The table below lists the calculated outward shift of the neighbours and density of states near the Fermi level of 8 point defects in crystals that contain gallium, obtained with LDA in VASP.

```
crystal     crystal structure                                                       defect  mean outward shift of neighbours (Å)  DOS within 0.4 eV of the Fermi level (states/eV per atom)
Ga3SbAsP                 P3m1                           As-on-P antisite, cell of 24 atoms                                 0.058                                                       0.05
GaInSb2                  P3m1                                 In vacancy, cell of 35 atoms                                -0.488                                                       0.22
Ga2InSbAs2               P3m1  Ga-on-As antisite (next to 3 Ga and 1 In), cell of 24 atoms                                -0.061                                                       0.22
Ga3InAs2N2               Amm2                   Ga vacancy (site 1 of 2), cell of 31 atoms                                 0.284                                                       0.15
Li2GaRh                 F-43m         Li vacancy (next to 4 Ga and 4 Li), cell of 31 atoms                                -0.135                                                       0.32
GaAuTe2                  P3m1         Te vacancy (next to 1 Au and 3 Ga), cell of 35 atoms                                -0.484                                                       0.30
LiMg2Ga               Heusler                                 Li vacancy, cell of 31 atoms                                -0.103                                                       0.21
LaGa3Pd                 I-4m2                   Ga vacancy (5-fold site), cell of 24 atoms                                -0.437                                                       0.55
```

- Of all entries, the Ga vacancy in LaGa3Pd shows the highest density of states near the Fermi level (0.55 states/eV per atom), while the As-on-P antisite in Ga3SbAsP shows the lowest (0.05 states/eV per atom).
- Next, set outward shift of the neighbours against density of states near the Fermi level. On the whole, the crystals with a larger outward shift of the neighbours are those with a lower density of states near the Fermi level.
- The Li vacancy in Li2GaRh runs against this trend. Its outward shift of the neighbours is larger than that of the In vacancy in GaInSb2 (-0.135 Å against -0.488 Å), yet its density of states near the Fermi level is higher (0.32 states/eV per atom against 0.22 states/eV per atom).